This table contains 9 crystals of three elements. Their density and Debye temperature were not taken from experiment but calculated with MACE-MPA-0 in MACE.

```
crystal            density (g/cm³)  elastic Debye temperature (K)
Ni3Cu3Sn2 (P-6m2)            9.194                            324
TaNbP2 (Pmm2)                8.994                            467
Fe2NiCu (P3m1)               8.197                            353
TiTaAl2 (C2/m)               7.196                            400
GeSnSe4 (Imma)               5.428                            194
MgZnSe2 (R-3m)               5.128                            302
Ga6P5N (P31m)                4.259                            385
Ga2BP3 (P3m1)                3.807                            429
K2PtH6 (Fm-3m)               3.437                            222
```

Of all entries, TaNbP2 has the highest Debye temperature, at 467 K, and GeSnSe4 the lowest, at 194 K. In this table, the Debye temperature does not follow the density in any clear way. A mean Debye temperature of 427 K is obtained for the 3 crystals that contain phosphorus, compared with 299 K for the others.